Change in volume per atom and maximum atomic spin moment in a set of point defects in crystals that contain selenium

This table gives calculated values of the change in volume per atom and maximum atomic spin moment for 11 point defects in crystals that contain selenium, with every calculation done in the unnamed plane-wave code at the r2SCAN+D4 level.

\begin{tabular}{lrrrr}
\hline
crystal & crystal structure & defect & change in volume (\%) & max. spin moment of an atom (μB) \\
\hline
Sr5TeSe4 & I4/m & Sb-doped, cell of 40 atoms & 1.240 & 0.52 \\
ZnSe2O5 & Pbcn & N-doped, cell of 32 atoms & 0.203 & 0.47 \\
In2SeS2 & I4\_1md & P-doped, cell of 40 atoms & 0.804 & 0.45 \\
BaAl2Se2S2 & Cccm & P-doped, cell of 28 atoms & 0.390 & 0.43 \\
Ga2TeSe2 & I4\_1md & Bi-doped, cell of 30 atoms & 0.114 & 0.36 \\
MgSe & zinc blende & Bi-doped, cell of 54 atoms & 1.360 & 0.32 \\
Li2Se & antifluorite & As-doped, cell of 48 atoms & 0.398 & 0.31 \\
SiSe2 & Ibam & Sb-doped, cell of 48 atoms & 1.266 & 0.20 \\
BiSeO & I4/mmm & As-doped, cell of 30 atoms & 0.118 & 0.19 \\
Ga2CuAsSe2 & I-4m2 & Bi-doped, cell of 30 atoms & 2.196 & 0.18 \\
Ga3InSeS3 & P3m1 & As-doped, cell of 32 atoms & -0.456 & 0.17 \\
\hline
\end{tabular}

Knowing the change in volume per atom of a crystal in this table does not give a clear indication of its maximum atomic spin moment. The two ends of the range of change in volume per atom are Bi-doped Ga2CuAsSe2, with the largest change in volume per atom of 2.196 %, and As-doped Ga3InSeS3, with the smallest change in volume per atom of -0.456 %.